# Minimum direct gaps of crystals of space group Imm2

The minimum direct gaps of 16 crystals of space group Imm2 were calculated with G0W0@PBEsol in VASP 6.6.1 and are tabulated below. Structural relaxation preceded the calculations and was done with PBEsol. Mean atomic masses derive from the formulas, not from the calculations.

```
crystal,minimum direct gap (eV),mean atomic mass (u)
Al2InP3,2.31,43.6
In2BAsP2,1.17,62.9
Al2InAsP2,1.80,50.9
AlGa2As2P,1.96,57.9
Ga3As2P,1.75,65.0
Al2InSbAs2,1.18,73.4
AlIn2SbP2,0.87,73.4
AlGa2As3,1.68,65.2
CaHfAl2O6,6.33,36.9
ZnCdHgTe3,0.85,126.9
AlGa2SbAs2,1.18,73.0
Al2GaSbAs2,1.62,65.9
Si4GeSn,0.75,50.6
Al3SbAs2,1.66,58.8
GaIn2AsP2,1.16,72.7
GaB2N3,4.57,22.2
```

In most cases the minimum direct gap is smaller where the mean atomic mass is higher. Although the mean atomic mass of Al2GaSbAs2 is higher than that of Si4GeSn (65.9 u against 50.6 u), its minimum direct gap is larger (1.62 eV against 0.75 eV).